Lattice parameter c and volume per atom of crystals of space group Cmcm that contain nitrogen, a worked exercise

The lattice parameter c and volume per atom of 6 crystals of space group Cmcm that contain nitrogen appear in the table that follows. They come from calculations with PBE, carried out in the unnamed plane-wave code. We should add that the mean atomic mass comes from the formula of each crystal rather than from the calculations.

| crystal | c (Å) | volume per atom (Å³) | mean atomic mass (u) |
|---|---|---|---|
| Sc3AlGaN5 | 4.407 | 10.686 | 30.16 |
| YAl2N3 | 4.579 | 11.028 | 30.82 |
| YGa2N3 | 4.734 | 11.817 | 45.06 |
| YIn2N3 | 4.928 | 15.905 | 60.09 |
| BaCaZnN2 | 5.449 | 19.831 | 54.16 |
| Ca2InN | 5.006 | 22.381 | 52.25 |

Crystals with a larger lattice parameter c tend, on the whole, to have a larger volume per atom as well. Compare BaCaZnN2 with Ca2InN: BaCaZnN2 has the larger lattice parameter c, 5.449 Å as against 5.006 Å, and yet its volume per atom (19.831 Å³) is smaller than that of Ca2InN (22.381 Å³).